## Crystals of two elements compared by band gap, mean nearest-neighbour distance and density

For 8 crystals of two elements, the band gap, mean nearest-neighbour distance and density below were calculated with revPBE+D3 in SIESTA. The mean atomic mass follows directly from the formula and is not a calculated value.

| crystal | structure | band gap (eV) | mean nearest-neighbour distance (Å) | density (g/cm³) | mean atomic mass (u) |
|---|---|---|---|---|---|
| MgF2 | Pbcn | 7.0 | 2.0011 | 3.04 | 20.77 |
| MgCl2 | R-3m | 5.6 | 2.5373 | 2.34 | 31.74 |
| ZnF2 | Pbcn | 4.2 | 2.0006 | 4.93 | 34.46 |
| Li2Te | antifluorite | 2.8 | 2.7793 | 3.55 | 47.16 |
| MgBr2 | R-3m | 4.6 | 2.7039 | 3.78 | 61.37 |
| Sb2S3 | R-3m | 0.3 | 2.7467 | 4.56 | 67.94 |
| BaS | rock salt | 2.5 | 3.2119 | 4.24 | 84.70 |
| MgI2 | R-3m | 3.4 | 2.9502 | 4.42 | 92.70 |

As a tendency, the mean nearest-neighbour distance is larger where the mean atomic mass is higher. An exception: ZnF2 has a higher mean atomic mass than MgF2 (34.46 u against 20.77 u), and still its mean nearest-neighbour distance of 2.0006 Å is smaller than that of MgF2, 2.0011 Å.

The mean nearest-neighbour distance ranges from 2.0006 Å for ZnF2 to 3.2119 Å for BaS. The mean nearest-neighbour distance grows at every step along MgCl2 2.5373 Å, MgBr2 2.7039 Å, MgI2 2.9502 Å, where one element moves down its group.